# Calculated maximum atomic spin moment and maximum gap near the Fermi level of point defects in crystals that contain oxygen

The following table holds calculated values. It gives the maximum atomic spin moment and maximum gap near the Fermi level for 11 point defects in crystals that contain oxygen. The calculations used B1WC in VASP. All structures had already been relaxed with r2SCAN. This is a different method from the one used for the values.

| crystal | crystal structure | defect | max. spin moment of an atom (μB) | max. gap near the Fermi level (eV) |
|---|---|---|---|---|
| TiZnO3 | R3c | In-doped, cell of 40 atoms | 0.14 | 3.6 |
| LaAlO3 | R-3c | 25% Pb | 0.29 | 2.0 |
| ZrSiO4 | I4_1/amd | W-doped, cell of 48 atoms | 1.54 | 2.9 |
| SiO2 | Ibam | Ga-doped, cell of 54 atoms | 0.17 | 6.2 |
| MgO | rock salt | Ag-doped, cell of 32 atoms | 0.42 | 3.6 |
| LiTaO3 | R3c | Zn-doped, cell of 40 atoms | 0.71 | 2.5 |
| BiVO4 | I4_1/amd | W-doped, cell of 36 atoms | 0.43 | 2.9 |
| SnPb3O6 | R-3 | 16.7% In | 0.12 | 1.2 |
| Sr2SnO4 | Cmce | In-doped, cell of 28 atoms | 0.19 | 3.4 |
| ZrO2 | P2_1/c | 25% Lu | 0.32 | 3.9 |
| ZnAg2SiO4 | Pc | As-doped, cell of 32 atoms | 0.20 | 0.9 |

Among these crystals, the maximum gap near the Fermi level is largest for Ga-doped SiO2 (6.2 eV). It is smallest for As-doped ZnAg2SiO4 (0.9 eV). Sorting these crystals by maximum gap near the Fermi level gives no clear pattern in the maximum atomic spin moment.